This table covers 8 crystals of space group R32. It shows the density and mean nearest-neighbour distance of each. The values were computed with PBE, using VASP 6.6.1.

| crystal | density (g/cm³) | mean nearest-neighbour distance (Å) |
|---|---|---|
| Ag2Au3Bi | 13.9 | 2.910 |
| Zr3O | 6.7 | 2.274 |
| Ni3S2 | 5.9 | 2.255 |
| SnPbO3 | 8.0 | 2.187 |
| Sc3GaO6 | 4.3 | 2.044 |
| Mn3Au3O8 | 8.2 | 1.955 |
| CaTiAl2O6 | 4.0 | 1.901 |
| BaAl2B2O7 | 3.0 | 1.573 |

Of all crystals here, Ag2Au3Bi has the largest mean nearest-neighbour distance. Its value is 2.910 Å. The smallest mean nearest-neighbour distance is that of BaAl2B2O7, at 1.573 Å. Crystals with a higher density mostly have a larger mean nearest-neighbour distance as well. This is a tendency, not a strict rule. Mn3Au3O8 and Ni3S2 go against this tendency. Mn3Au3O8 has the higher density, 8.2 g/cm³ against 5.9 g/cm³. Yet its mean nearest-neighbour distance is smaller, 1.955 Å against 2.255 Å.